We consider 16 crystals of space group R-3m that contain boron. Their mean nearest-neighbour distance and density, given in the table, are results of PET-OMat-S calculations carried out in UPET. The column of mean atomic masses is derived from the formulas and not from the calculations.

\begin{tabular}{lrrr}
\hline
crystal & mean nearest-neighbour distance (Å) & mean atomic mass (u) & density (g/cm³) \\
\hline
Ta2Nb2WB5 & 2.28 & 78.56 & 10.9 \\
ReB2 & 1.91 & 69.28 & 12.6 \\
Ta2WB6 & 1.99 & 67.84 & 12.4 \\
TaB2 & 1.96 & 67.52 & 11.4 \\
TaVB2 & 2.20 & 63.38 & 9.6 \\
GaBAs2 & 2.42 & 57.59 & 6.0 \\
Sr2BBrN2 & 2.07 & 48.99 & 3.7 \\
MoB2 & 1.93 & 39.19 & 7.1 \\
NbB2 & 1.97 & 38.18 & 6.4 \\
Sc2InB2N5 & 2.07 & 29.64 & 5.2 \\
GeB4 & 1.87 & 23.17 & 4.0 \\
BP & 1.87 & 20.89 & 2.9 \\
B6As & 1.79 & 19.97 & 3.6 \\
SiB4 & 1.84 & 14.27 & 2.6 \\
B6P & 1.77 & 13.69 & 2.6 \\
B & 1.73 & 10.81 & 2.5 \\
\hline
\end{tabular}

In most cases, the crystals whose mean atomic mass is higher are also those whose mean nearest-neighbour distance is larger. One exception is ReB2. Its mean atomic mass of 69.28 u exceeds the 29.64 u of Sc2InB2N5, while its mean nearest-neighbour distance, at 1.91 Å, is smaller than that of Sc2InB2N5, at 2.07 Å. The largest mean nearest-neighbour distance in the table belongs to GaBAs2 (2.42 Å), the smallest to B (1.73 Å).